Crystals that contain arsenic: band gap, formation energy and mean nearest-neighbour distance

This table holds calculated band gap, formation energy and mean nearest-neighbour distance for 9 crystals that contain arsenic. The method was r2SCAN, and the unnamed program.

```
crystal       structure  band gap (eV)  formation energy (eV/atom)  mean nearest-neighbour distance (Å)
In6Sb3AsP2         Pmm2            0.0                       -0.27                               2.6885
Al5InSbAs3P2         P1            1.7                       -0.54                               2.4443
TaAsP4O10            Pc            2.2                       -1.77                               1.6422
Al5In2AsP6           Cm            1.8                       -0.61                               2.3974
AlSb2AsP2          P3m1            0.2                       -0.07                               2.5054
TaAs              P-62m            0.0                       -0.02                               2.5207
Al3InSbAs2P        Amm2            0.0                       -0.15                               2.6129
TaAs            WC type            0.0                       -0.64                               2.6169
GaCoCuAs         Pmn2_1            0.0                       -0.07                               2.3270
```

Of all entries, In6Sb3AsP2 has the largest mean nearest-neighbour distance (2.6885 Å) and TaAsP4O10 the smallest (1.6422 Å). In general, the mean nearest-neighbour distance is smaller where the band gap is larger. Compared with GaCoCuAs, AlSb2AsP2 has a larger band gap, 0.2 eV against 0.0 eV. Its mean nearest-neighbour distance, however, is larger: 2.5054 Å against 2.3270 Å. Whether each of these crystals can actually be prepared is not established by such calculations. Some are known only as computed structures.